The mean nearest-neighbour distance and effective electron mass of 15 crystals of four elements are shown below. They were computed with VASP at the PBEsol level.

```
crystal,mean nearest-neighbour distance (Å),electron mass (mₑ)
Al2TlAgF8 (I4/mmm),1.9734,1.533
LiAg3C2O6 (P1),1.5641,0.956
HfTiCd2O6 (R3),2.0193,0.439
Zn2SiH2O5 (Imm2),1.4690,0.404
HgSiH2O4 (Pm),1.3953,0.311
KNaGa2O4 (P1),2.1216,0.305
Rb2Mg2I3Br3 (P-6m2),2.9808,0.287
RbYCdN2 (Ima2),2.4139,0.265
YAlGa4N6 (Cm),1.9394,0.225
InSnPS6 (R3),2.3157,0.180
Mg3HgSe2S2 (Pmm2),2.4979,0.179
Y3Ga3In2N8 (Cm),2.1911,0.156
Mg2Zn2TeSe3 (R3m),2.5193,0.110
AlGa5As4P2 (R3),2.3971,0.105
Mg2Ge2SbAs3 (C2),2.5050,0.057
```

Crystals with a larger mean nearest-neighbour distance mostly have a smaller effective electron mass. The tendency does not hold for Rb2Mg2I3Br3 and Y3Ga3In2N8. The mean nearest-neighbour distance of Rb2Mg2I3Br3 is larger: 2.9808 Å against 2.1911 Å. But its effective electron mass is larger: 0.287 mₑ against 0.156 mₑ.